Calculations with PBEsol in SIESTA give the transverse speed of sound and effective hole mass of the 6 crystals that contain gold shown in the table.

```json
[
  {"crystal": "HfInAu", "structure": "half-Heusler", "transverse speed of sound (km/s)": 2.1, "hole mass (mₑ)": 0.7},
  {"crystal": "TiInAu", "structure": "half-Heusler", "transverse speed of sound (km/s)": 2.2, "hole mass (mₑ)": 1.0},
  {"crystal": "NbAu3Te3Se", "structure": "R3m", "transverse speed of sound (km/s)": 1.4, "hole mass (mₑ)": 0.3},
  {"crystal": "ZrAlAu", "structure": "half-Heusler", "transverse speed of sound (km/s)": 2.6, "hole mass (mₑ)": 0.2},
  {"crystal": "Mg2AlAuTe4", "structure": "I-42m", "transverse speed of sound (km/s)": 1.6, "hole mass (mₑ)": 0.3},
  {"crystal": "KAu3Se2", "structure": "P-3m1", "transverse speed of sound (km/s)": 1.2, "hole mass (mₑ)": 0.4}
]
```

Here transverse speed of sound gives no clear indication of effective hole mass. TiInAu has the largest effective hole mass in the table, at 1.0 mₑ, and ZrAlAu the smallest, at 0.2 mₑ.